Here we look at 9 films that contain sulfur. Their band gap, mean nearest-neighbour distance and ionisation energy were calculated with r2SCAN, using VASP 6.6.1, and are given in the table.

```json
[
  {"crystal": "Ag2S(010)", "crystal structure": "Cmcm", "film": "3.5 Å", "band gap (eV)": 2.72, "mean nearest-neighbour distance (Å)": 2.391, "ionisation energy (eV)": 6.1},
  {"crystal": "CuInS2(110)", "crystal structure": "I-42d", "film": "3.9 Å", "band gap (eV)": 1.76, "mean nearest-neighbour distance (Å)": 2.308, "ionisation energy (eV)": 5.6},
  {"crystal": "La2SO2(10-11)", "crystal structure": "P-3m1", "film": "9.3 Å", "band gap (eV)": 3.28, "mean nearest-neighbour distance (Å)": 2.490, "ionisation energy (eV)": 5.0},
  {"crystal": "Li2S(111)", "crystal structure": "antifluorite", "film": "6.6 Å", "band gap (eV)": 4.15, "mean nearest-neighbour distance (Å)": 2.427, "ionisation energy (eV)": 4.9},
  {"crystal": "K2S3(100)", "crystal structure": "Cmc2_1", "film": "3.6 Å", "band gap (eV)": 2.28, "mean nearest-neighbour distance (Å)": 2.453, "ionisation energy (eV)": 4.9},
  {"crystal": "PbS(110)", "crystal structure": "rock salt", "film": "8.3 Å", "band gap (eV)": 1.63, "mean nearest-neighbour distance (Å)": 2.736, "ionisation energy (eV)": 4.8},
  {"crystal": "SrS(110)", "crystal structure": "rock salt", "film": "8.5 Å", "band gap (eV)": 2.75, "mean nearest-neighbour distance (Å)": 2.894, "ionisation energy (eV)": 4.3},
  {"crystal": "CsLuS2(11-20)", "crystal structure": "R-3m", "film": "6.0 Å", "band gap (eV)": 2.19, "mean nearest-neighbour distance (Å)": 2.830, "ionisation energy (eV)": 4.0},
  {"crystal": "K2S(111)", "crystal structure": "antifluorite", "film": "4.3 Å", "band gap (eV)": 2.36, "mean nearest-neighbour distance (Å)": 3.208, "ionisation energy (eV)": 3.2}
]
```

Looking at the mean nearest-neighbour distance, the two ends are K2S(111) (3.208 Å) and CuInS2(110) (2.308 Å). Crystals with a higher ionisation energy mostly have a smaller mean nearest-neighbour distance. La2SO2(10-11) and Li2S(111) depart from this pattern. The ionisation energy is higher for La2SO2(10-11) (5.0 eV) than for Li2S(111) (4.9 eV), yet the mean nearest-neighbour distance of La2SO2(10-11), at 2.490 Å, is larger than the 2.427 Å found for Li2S(111).